For 11 point defects in crystals that contain nitrogen, we calculated the change in volume per atom and distance to the site's neighbours with SevenNet-0, using SevenNet. The results are collected in the table that follows.

| crystal | crystal structure | defect | change in volume (%) | mean distance to neighbours (Å) |
|---|---|---|---|---|
| Li3N | P6/mmm | O-doped, cell of 32 atoms | -2.0 | 2.103 |
| GaIn5N6 | Pmm2 | O-doped, cell of 24 atoms | -0.2 | 2.234 |
| Zr6CN5 | Cmmm | 20% O | 0.2 | 2.352 |
| HfSi2N4 | Cc | 12.5% O | 0.4 | 1.746 |
| AlBN2 | P-4m2 | 25% O, −1% biaxial strain in the (001) plane | 0.8 | 1.892 |
| Hf4CN3 | R-3m | B-doped, cell of 32 atoms | 1.1 | 2.316 |
| W3Mo5N8 | P-6m2 | 4.17% S | 1.6 | 2.326 |
| HfTi2CN2 | Imm2 | Sn-doped, cell of 30 atoms | 2.0 | 2.303 |
| TaNb5N6 | Cm | Bi-doped, cell of 36 atoms | 2.8 | 2.523 |
| NbWCN | Pmm2 | 12.5% Bi | 3.3 | 2.448 |
| Cr4Mo4CN7 | P3m1 | 25% In | 9.4 | 2.676 |

The largest distance to the site's neighbours belongs to Cr4Mo4CN7 with 25% In (2.676 Å), while HfSi2N4 with 12.5% O has the smallest (1.746 Å). Crystals with a larger change in volume per atom tend to have a larger distance to the site's neighbours as well. Compare Sn-doped HfTi2CN2 and Zr6CN5 with 20% O: the change in volume per atom is larger for Sn-doped HfTi2CN2 (2.0 %, against 0.2 %), while the distance to the site's neighbours is smaller (2.303 Å, against 2.352 Å). Of the crystals in the table, 5 contain carbon. Their mean distance to the site's neighbours is 2.419 Å, against 2.137 Å for the others.